Crystals that contain gallium: Debye temperature, elastic constant C12, formation energy and estimated Vickers hardness

The following table gives calculated values of Debye temperature, elastic constant C12, formation energy and estimated Vickers hardness for 7 crystals that contain gallium. All calculations used PET-MAD-S 1.6 and were run in UPET.

```
crystal      structure  elastic Debye temperature (K)  C12 (GPa)  formation energy (eV/atom)  estimated Vickers hardness (GPa)
AlGa2AsP2         P3m1                         403.60       43.5                      -0.559                                 7
Al2GaIn2P5         R3m                         378.64       46.4                      -0.517                                 6
Ga3In2P5           R3m                         357.43       44.9                      -0.427                                 6
Al2Ga2SbAs3       P3m1                         323.62       42.2                      -0.437                                 6
Al2GaInSb4        P3m1                         242.90       33.4                      -0.226                                 4
Ga3InSb4          P3m1                         234.30       29.8                      -0.208                                 4
Ga3In2Sb4P         R3m                         232.49       28.6                      -0.198                                 4
```

At one end of the formation energy range stands Ga3In2Sb4P with -0.198 eV/atom. At the other end stands AlGa2AsP2 with -0.559 eV/atom. A higher Debye temperature mostly goes with a lower formation energy in this table. An exception: Ga3In2P5 has a higher Debye temperature than Al2Ga2SbAs3 (357.43 K and 323.62 K), but the formation energy of Ga3In2P5, -0.427 eV/atom, is higher than that of Al2Ga2SbAs3, -0.437 eV/atom. For the 4 entries that contain antimony, the formation energy averages -0.267 eV/atom. For all other entries it averages -0.501 eV/atom.